# Calculated volume per atom and density for crystals that contain copper

The table lists the volume per atom and density of 13 crystals that contain copper, calculated with PET-OMat-S in UPET 0.3.1. The calculations do not produce the mean atomic mass. The formula determines it.

| crystal | mean atomic mass (u) | volume per atom (Å³) | density (g/cm³) |
|---|---|---|---|
| CuAu2 (I4/mmm) | 152.50 | 15.91 | 15.912 |
| Cu3Ag3SnBi (Pmm2) | 105.24 | 18.09 | 9.660 |
| TmInCu2 (Heusler) | 102.71 | 17.68 | 9.649 |
| MgCuBi (half-Heusler) | 98.94 | 22.15 | 7.418 |
| Cu2Sn3 (P6_3/mmc) | 96.64 | 21.17 | 7.582 |
| Cs3Cu8Se6 (C2/m) | 81.23 | 22.88 | 5.895 |
| Al8Ni2CuAgPt4 (Imm2) | 80.31 | 14.09 | 9.467 |
| Cu2PbO2 (C2/c) | 73.26 | 15.52 | 7.840 |
| Cu7Ag (P-6m2) | 69.09 | 13.83 | 8.293 |
| Al5Cu3AgAu (Cm) | 63.04 | 15.48 | 6.764 |
| NiCu2 (I4/mmm) | 61.93 | 11.37 | 9.046 |
| NiCu (P-6m2) | 61.12 | 11.23 | 9.034 |
| TiNbAl3Cu3 (P-4m2) | 51.54 | 14.67 | 5.835 |

The volume per atom ranges from 11.23 Å³ for NiCu up to 22.88 Å³ for Cs3Cu8Se6. The mean atomic mass and the volume per atom mostly increase together across the table.

One exception is CuAu2 compared with Cs3Cu8Se6. Its mean atomic mass is higher (152.50 u against 81.23 u), while its volume per atom is smaller (15.91 Å³ against 22.88 Å³). Cs3Cu8Se6 and Al8Ni2CuAgPt4 share almost the same mean atomic mass (81.23 u, 80.31 u) and still differ clearly in volume per atom (22.88 Å³, 14.09 Å³).